For this report I calculated the net spin moments per atom of 17 crystals that contain yttrium with r2SCAN, using the unnamed code, and the results are collected in the table. Before these calculations, I had relaxed the crystal structures with PBEsol. The mean atomic mass follows from the formula of each crystal and was not obtained from the calculations. Not all of these crystals are necessarily possible to make, and calculations like mine cannot show which are. Some exist only on paper.

| crystal | structure | net moment per atom (μB) | mean atomic mass (u) |
|---|---|---|---|
| SrYCoO4 | Cmcm | 0.00 | 42.8 |
| CeYIr6B4 | P6/mmm | 0.04 | 118.8 |
| CeYNi6B4 | P6/mmm | 0.11 | 52.0 |
| Na2CeYSe4 | C2/m | 0.12 | 73.9 |
| Y2CoNiO6 | P-6m2 | 0.27 | 39.1 |
| YCoNi | Imma | 0.34 | 68.8 |
| Y3Ti5CdSi6 | P31m | 0.36 | 52.5 |
| LaYV2O6 | P-3m1 | 0.40 | 42.6 |
| LaYCo2O6 | P-3m1 | 0.43 | 44.2 |
| YNb3Mn3Ge6 | P6mm | 0.54 | 74.5 |
| YMnSi | P4/nmm | 0.65 | 57.3 |
| Y2MnNiPb2 | P-4m2 | 0.80 | 117.6 |
| LaYMn2O6 | P-3m1 | 0.80 | 43.4 |
| Y2MnCo2Ni | Pmma | 0.80 | 68.2 |
| Y2MnFeO6 | P-6m2 | 0.89 | 38.5 |
| YMn6Sn6 | P6/mmm | 1.11 | 87.0 |
| YFe3 | R-3m | 1.54 | 64.1 |

I found the largest net spin moment per atom for YFe3, at 1.54 μB, while the smallest belongs to SrYCoO4, at 0.00 μB. Comparing the mean atomic mass with the net spin moment per atom, I did not see a consistent pattern in these crystals. Although the mean atomic mass of Y2CoNiO6 (39.1 u) hardly differs from that of Y2MnFeO6 (38.5 u), the net spin moment per atom is 0.27 μB in one case and 0.89 μB in the other.